The table lists the calculated formation energy, effective electron mass and band gap of 10 crystals that contain zirconium, obtained at the PBE level with CP2K.

| crystal | structure | formation energy (eV/atom) | electron mass (mₑ) | band gap (eV) |
|---|---|---|---|---|
| BaSrZrPbO6 | Pmm2 | -2.446 | 0.321 | 1.4 |
| Zr2TiPb3O9 | Pm | -2.387 | 0.329 | 2.4 |
| Ba3Zr2HfO9 | P-3m1 | -3.343 | 0.478 | 3.2 |
| LiZr2AlO6 | Pmm2 | -2.805 | 0.543 | 2.2 |
| Sr2ZrHfO6 | Pmna | -3.370 | 0.616 | 3.6 |
| BaZr2PbO6 | Pmm2 | -2.884 | 0.651 | 3.3 |
| Ba2ZrTiO6 | Amm2 | -3.201 | 0.714 | 2.8 |
| Mg2ZrSiO6 | R3 | -2.817 | 0.806 | 4.6 |
| CaZrO3 | Pnma | -3.303 | 0.827 | 4.0 |
| Zr3Hf2O10 | R-3m | -3.438 | 1.077 | 3.4 |

Broadly, the crystals with the larger effective electron masses were also those with the larger band gaps. One exception was Ba2ZrTiO6 compared with Sr2ZrHfO6. Its effective electron mass was larger, at 0.714 mₑ versus 0.616 mₑ, but its band gap, at 2.8 eV, was smaller than the 3.6 eV of Sr2ZrHfO6. A similar departure appeared when Zr3Hf2O10 was set beside Mg2ZrSiO6. Although the effective electron mass of Zr3Hf2O10 was larger, at 1.077 mₑ to 0.806 mₑ, its band gap was smaller, at 3.4 eV against 4.6 eV. The 3 crystals that contain lead had a mean band gap of 2.4 eV, the rest one of 3.4 eV. The band gap ranged from 1.4 eV for BaSrZrPbO6 to 4.6 eV for Mg2ZrSiO6. Whether every one of these crystals could be made was not something the calculations could answer. Some were known only on paper.